Listed are 15 films with (100) faces. For each, work function and density of states near the Fermi level were calculated with PBEsol, using SIESTA. Input structures: relaxed with LDA.

| crystal | crystal structure | film | work function (eV) | DOS within 0.2 eV of the Fermi level (states/eV per atom) |
|---|---|---|---|---|
| LuNi2B2C(100) | I4/mmm | 6.8 Å | 4.081 | 0.481 |
| Al4CuRh(100) | I422 | 11.9 Å | 4.108 | 0.448 |
| TiSi(100) | Pnma | 9.6 Å | 2.692 | 0.526 |
| BaZrGe2(100) | Pmn2_1 | 5.8 Å | 2.582 | 0.484 |
| Nb2W2Mo(100) | C2/m | 6.5 Å | 3.123 | 0.994 |
| TaMnGe4(100) | C2/m | 12.2 Å | 4.526 | 0.541 |
| TiNbO4(100) | Cmmm | 13.1 Å | 4.708 | 0.468 |
| Si2Ge2SnC(100) | Imm2 | 5.6 Å | 4.776 | 0.299 |
| NaZn2Ga2(100) | I4/mmm | 5.9 Å | 3.272 | 0.413 |
| Mn2SeO3(100) | – | 9 Å, Se at the surface | 5.309 | 0.399 |
| WMoN2(100) | Pnnm | 4.9 Å | 4.599 | 0.445 |
| TiVO4(100) | Cmmm | 9.6 Å | 5.741 | 0.335 |
| Mn2SO3(100) | – | 9 Å, S at the surface | 5.823 | 0.283 |
| Co3Pd4(100) | C2/m | 15.7 Å | 4.693 | 1.094 |
| InAu3(100) | Pmmn | 4.7 Å | 4.794 | 0.366 |

Of all entries, Mn2SO3(100) has the largest work function, at 5.823 eV, and BaZrGe2(100) the smallest, at 2.582 eV. Crystals with a larger work function tend to have a lower density of states near the Fermi level.

Co3Pd4(100) departs from the tendency relative to NaZn2Ga2(100): work function 4.693 eV against 3.272 eV, density of states near the Fermi level 1.094 states/eV per atom against 0.413 states/eV per atom. Its density of states near the Fermi level is thus higher although its work function is larger. For the 4 entries that contain oxygen, the mean work function is 5.395 eV. It is 3.931 eV for all other entries.